Computed band gap and lattice parameter a across crystals of space group R-3m that contain nitrogen

Set: 6 crystals of space group R-3m that contain nitrogen. Quantities: band gap and lattice parameter a. Source: PBE+D3(BJ) calculations in CP2K.

| crystal | band gap (eV) | a (Å) |
|---|---|---|
| Ba2BrN | 1.05 | 4.121 |
| Sr2IN | 1.91 | 3.982 |
| MgSiN2 | 4.27 | 2.830 |
| Ca2BrN | 2.35 | 3.678 |
| Sr2BrN | 1.93 | 3.909 |
| GaAlN2 | 2.24 | 2.931 |

In most cases, where the lattice parameter a is larger, the band gap is smaller. Ca2BrN goes against this. Its lattice parameter a is larger than that of GaAlN2 (3.678 Å against 2.931 Å). Yet its band gap is larger (2.35 eV against 2.24 eV).